Comparing lattice parameter a and bulk modulus across crystals of space group P-62m

This table lists the lattice parameter a and bulk modulus of 10 crystals of space group P-62m. The values were calculated with PBE in the unnamed plane-wave code. Unlike the other values, the mean atomic mass is not a result of the calculations. It is taken from the formula.

| crystal | a (Å) | bulk modulus (GPa) | mean atomic mass (u) |
|---|---|---|---|
| TaNb5N6 | 5.13 | 317.19 | 60.8 |
| Ta2WN3 | 5.20 | 314.10 | 98.0 |
| ZrHf2Ta3N6 | 5.29 | 290.98 | 89.6 |
| Zr2HfTa3N6 | 5.30 | 288.69 | 82.3 |
| MgCuP | 6.37 | 94.44 | 39.6 |
| LaInPt | 7.76 | 86.14 | 149.6 |
| MgAgP | 6.84 | 79.13 | 54.4 |
| LaInAu | 7.90 | 69.96 | 150.2 |
| CaZrAg2Pb2 | 7.35 | 61.53 | 126.9 |
| CaLiAs | 7.17 | 44.57 | 40.6 |

The bulk modulus ranges from 44.57 GPa for CaLiAs to 317.19 GPa for TaNb5N6. The columns for bulk modulus and lattice parameter a show a trend. The lattice parameter a mostly decreases as the bulk modulus increases. Comparing LaInPt and CaLiAs shows an exception. The bulk modulus is higher for LaInPt (86.14 GPa) than for CaLiAs (44.57 GPa). The lattice parameter a, however, is larger for LaInPt (7.76 Å) than for CaLiAs (7.17 Å). Of the crystals in the table, 4 contain tantalum. Their mean bulk modulus is 302.74 GPa. The mean bulk modulus of all others is 72.63 GPa.